**Computed volume per atom, maximum zone-centre phonon frequency without LO shift, product of resistivity and mean free path and basal-plane Drude plasma energy of crystals of space group P6_3/mmc that contain copper**

The volume per atom, maximum zone-centre phonon frequency without LO shift, product of resistivity and mean free path and basal-plane Drude plasma energy of 6 crystals of space group P6_3/mmc that contain copper were calculated with PBEsol in the unnamed code and are listed below.

```
crystal,volume per atom (Å³),"max. phonon at Γ, no LO shift (cm⁻¹)",resistivity × mean free path (×10⁻¹⁶ Ω m²),basal-plane Drude plasma energy (eV)
SrCuP,20.06,275.4,88.3,1.758
CdCuP,16.51,306.2,16.0,4.861
CuAgSi,14.31,275.3,10.2,6.227
NaCuSi,19.55,351.8,8.5,7.667
CdCuSi,16.42,313.4,7.7,7.840
Cu,11.32,264.7,6.7,8.716
```

The volume per atom is largest for SrCuP (20.06 Å³) and smallest for Cu (11.32 Å³). Product of resistivity and mean free path and volume per atom mostly rise together: a larger product of resistivity and mean free path usually means a larger volume per atom. An exception: the product of resistivity and mean free path of CdCuP is larger than that of NaCuSi (16.0 ×10⁻¹⁶ Ω m² against 8.5 ×10⁻¹⁶ Ω m²), but its volume per atom is smaller (16.51 Å³ against 19.55 Å³).